**Crystals of space group P4/mmm, longitudinal speed of sound, Young's modulus and elastic constant C33**

I ran PET-MAD-S 1.6 calculations in UPET for 14 crystals of space group P4/mmm, and the table collects their longitudinal speed of sound, Young's modulus and elastic constant C33.

| crystal | longitudinal speed of sound (km/s) | Young's modulus (GPa) | C33 (GPa) |
|---|---|---|---|
| Na2TiWO6 | 7.6 | 255 | 342.45 |
| ReWO6 | 7.5 | 321 | 596.03 |
| MgAl | 6.8 | 90 | 105.30 |
| TaNbB2 | 6.6 | 364 | 517.69 |
| RbNaMg2F6 | 6.3 | 117 | 149.04 |
| HfWC2 | 5.9 | 389 | 656.81 |
| In2CN | 5.8 | 211 | 251.08 |
| TiMo3 | 5.5 | 198 | 251.38 |
| Ca3PbF8 | 5.3 | 96 | 155.74 |
| CaPbF4 | 4.5 | 80 | 141.17 |
| NaAgF2 | 4.0 | 39 | 102.80 |
| Pt5Rh | 3.8 | 133 | 274.98 |
| Ta3Nb | 3.4 | 82 | 154.91 |
| NaInICl | 2.7 | 18 | 47.40 |

Sorting by longitudinal speed of sound puts the crystals roughly, but not exactly, in order of rising Young's modulus. One case against the trend: for MgAl the longitudinal speed of sound is 6.8 km/s and the Young's modulus is 90 GPa, for In2CN the longitudinal speed of sound is 5.8 km/s and the Young's modulus is 211 GPa. The higher longitudinal speed of sound here comes with the lower Young's modulus. A further case is Na2TiWO6 compared with HfWC2. Its longitudinal speed of sound is higher (7.6 km/s versus 5.9 km/s), and still the Young's modulus comes out lower for Na2TiWO6, at 255 GPa against 389 GPa for HfWC2. Of all entries, Na2TiWO6 has the highest longitudinal speed of sound, at 7.6 km/s, and NaInICl has the lowest, at 2.7 km/s. Mean longitudinal speed of sound: 7.0 km/s for the 3 crystals that contain tungsten, 5.0 km/s for all others. I would not tell HfWC2 and In2CN apart by longitudinal speed of sound (5.9 km/s and 5.8 km/s), but their Young's modulus values, 389 GPa and 211 GPa, differ clearly.